### Table: outward shift of the neighbours and maximum shift of a host atom for point defects in crystals that contain arsenic

The table lists 7 point defects in crystals that contain arsenic. For each, the outward shift of the neighbours and maximum shift of a host atom come from PET-OMat-S calculations run in UPET 0.3.1.

| crystal | crystal structure | defect | mean outward shift of neighbours (Å) | max. shift of a host atom (Å) |
|---|---|---|---|---|
| Al2In3As4P | R3m | P-on-As antisite (next to 4 In), cell of 30 atoms | -0.07 | 0.072 |
| AlB3As2P2 | R3m | Al-on-As antisite (3-fold site), cell of 32 atoms | 0.05 | 0.050 |
| GaInAs2 | P3m1 | In-on-As antisite (next to 3 Ga and 1 In), cell of 36 atoms | 0.11 | 0.114 |
| Al4AsP3 | P-4m2 | P-on-Al antisite (next to 4 P), +1.5% biaxial strain in the (001) plane, cell of 32 atoms | 0.01 | 0.029 |
| ScAlInAs3 | P3m1 | Al-on-As antisite (next to 3 In and 3 Sc), cell of 24 atoms | 0.10 | 0.109 |
| AlGa2As3 | P3m1 | As-on-Ga antisite (site 2 of 2), +3% biaxial strain in the (0001) plane, cell of 24 atoms | 0.10 | 0.120 |
| AlGa2As2P | P3m1 | As-on-Ga antisite (next to 4 As), cell of 24 atoms | 0.12 | 0.163 |

There is a tendency for the outward shift of the neighbours to be larger in crystals whose maximum shift of a host atom is larger. An exception is the P-on-As antisite in Al2In3As4P: its maximum shift of a host atom is larger than that of the Al-on-As antisite in AlB3As2P2 (0.072 Å against 0.050 Å), yet its outward shift of the neighbours is smaller (-0.07 Å against 0.05 Å). The outward shift of the neighbours is largest for the As-on-Ga antisite in AlGa2As2P (0.12 Å) and smallest for the P-on-As antisite in Al2In3As4P (-0.07 Å).